**Computed density of states near the Fermi level and mean nearest-neighbour distance for crystals that contain cobalt**

Calculated with PBEsol in VASP, the density of states near the Fermi level and mean nearest-neighbour distance of 13 crystals that contain cobalt are collected in the table below. Mean atomic masses in the table follow directly from the formulas and are not results of the calculations.

| crystal | DOS within 0.2 eV of the Fermi level (states/eV per atom) | mean nearest-neighbour distance (Å) | mean atomic mass (u) |
|---|---|---|---|
| CoRu7 (Cmmm) | 1.5 | 2.58 | 95.80 |
| MnCoSn2 (Heusler) | 1.5 | 2.73 | 87.82 |
| Co4NiGe (P-6m2) | 1.3 | 2.29 | 61.18 |
| CoAgMo6 (Pm-3) | 1.2 | 2.47 | 92.81 |
| Co3Pd (Pmmm) | 1.0 | 2.42 | 70.80 |
| MnFe2Co (Immm) | 1.0 | 2.41 | 56.39 |
| Co3Au3Sn2 (R-3m) | 0.9 | 2.57 | 125.64 |
| Co5Pd (R32) | 0.9 | 2.48 | 66.85 |
| In2CoNiBi2 (R3m) | 0.7 | 2.67 | 127.54 |
| CoPdSi (P6_3/mmc) | 0.6 | 2.41 | 64.48 |
| CoCu (P-3m1) | 0.6 | 2.43 | 61.24 |
| CoIrSi4 (R-3m) | 0.3 | 2.31 | 60.58 |
| CoNiSi2Ge2 (R3m) | 0.2 | 2.34 | 53.18 |

Taken over the whole table, a higher mean atomic mass is mostly found together with a larger mean nearest-neighbour distance. An exception is MnCoSn2 against Co3Au3Sn2: MnCoSn2 has the larger mean nearest-neighbour distance of the two (2.73 Å against 2.57 Å), yet its mean atomic mass of 87.82 u is lower than that of Co3Au3Sn2 (125.64 u).